### Maximum atomic spin moment, density of states near the Fermi level and work function across films with (0001) faces

The table below lists maximum atomic spin moment, density of states near the Fermi level and work function for 8 films with (0001) faces. All values are calculated, using LDA in VASP. All crystal structures come from an earlier relaxation with PBEsol.

```
crystal	crystal structure	film	max. spin moment of an atom (μB)	DOS within 0.2 eV of the Fermi level (states/eV per atom)	work function (eV)
Ni(0001)	hcp	22.1 Å	0.6	2.0	5.49
Co3Si(0001)	P6_3/mmc	7.9 Å	1.2	1.5	5.24
CoRu(0001)	–	9 Å, Co at the surface	1.4	1.4	5.00
Fe3Ge(0001)	P6_3/mmc	4.2 Å	2.0	1.3	5.09
VGe2(0001)	P6_222	6.6 Å	0.9	1.1	4.53
Fe2O3(0001)	R-3c	6.6 Å	3.4	1.0	4.72
CrSn2(0001)	P6_422	9.9 Å	3.2	0.9	4.37
Fe3Sn(0001)	P6_3/mmc	8.5 Å	2.2	0.8	4.85
```

There is a rough inverse trend. A larger maximum atomic spin moment mostly comes with a lower density of states near the Fermi level. VGe2(0001) and CoRu(0001) are a counterexample. With 1.4 μB against 0.9 μB, CoRu(0001) has the larger maximum atomic spin moment. But its density of states near the Fermi level is higher: 1.4 states/eV per atom, against 1.1 states/eV per atom for VGe2(0001). Likewise for Fe2O3(0001) and Fe3Sn(0001). For Fe2O3(0001) the maximum atomic spin moment is 3.4 μB, for Fe3Sn(0001) it is 2.2 μB. So Fe2O3(0001) has the larger maximum atomic spin moment. But the density of states near the Fermi level of Fe2O3(0001) (1.0 states/eV per atom) is higher than that of Fe3Sn(0001) (0.8 states/eV per atom). Of these crystals, 3 contain iron. Their mean maximum atomic spin moment is 2.5 μB, against 1.5 μB for the rest. Fe2O3(0001) has the largest maximum atomic spin moment, at 3.4 μB. Ni(0001) has the smallest, at 0.6 μB.